**Table of density, mean nearest-neighbour distance and formation energy, crystals of three elements**

This table holds calculated density, mean nearest-neighbour distance and formation energy for 17 crystals of three elements. The method was PET-OMat-S, and the program was UPET 0.3.1. The column of mean atomic mass needs no calculation. The formula fixes it.

```
crystal             density (g/cm³)  mean nearest-neighbour distance (Å)  formation energy (eV/atom)  mean atomic mass (u)
BeSiN2 (P3m1)                   3.2                                1.730                     -1.1248                  16.3
SrAsH (R3m)                     4.0                                1.969                     -0.7218                  54.5
LiCdB2 (P-3m1)                  4.6                                2.034                      0.2020                  35.2
Ti2GeC (P6_3/mmc)               5.6                                2.282                     -0.8405                  45.1
MgCo2S4 (spinel)                3.8                                2.304                     -0.6372                  38.6
Hf4SiN3 (P6_3/mmc)             12.2                                2.319                     -1.4758                  98.0
Cu2BrCl (P3m1)                  4.7                                2.371                     -0.4289                  60.6
BaRh2B2 (I4/mmm)                6.8                                2.385                     -0.4800                  73.0
Ga2CdS4 (Cccm)                  4.1                                2.391                     -0.5349                  54.3
AlInP2 (Pmc2_1)                 3.6                                2.429                     -0.4234                  50.9
Fe7Co5Ni2 (P2/m)                8.3                                2.445                     -0.0156                  57.4
HfTiSi2 (P2_1/m)                7.3                                2.537                     -0.7753                  70.6
Zn2AlPt3 (P4/mmm)              14.0                                2.661                     -0.7250                 123.8
CuAuSn2 (R3)                    9.5                                2.683                     -0.1212                 124.5
MgZnSe2 (Imma)                  5.1                                2.701                     -0.8034                  61.9
La2CeIr9 (R3m)                 16.0                                2.766                     -0.5578                 179.0
K2ZnTe2 (Ibam)                  3.6                                3.054                     -0.8857                  79.8
```

Of all entries, LiCdB2 shows the highest formation energy, 0.2020 eV/atom. At the other end is Hf4SiN3, with -1.4758 eV/atom. Plotted against the density, the formation energy shows no clear pattern. The 3 crystals that contain silicon have a mean formation energy of -1.1253 eV/atom. The rest average -0.4981 eV/atom.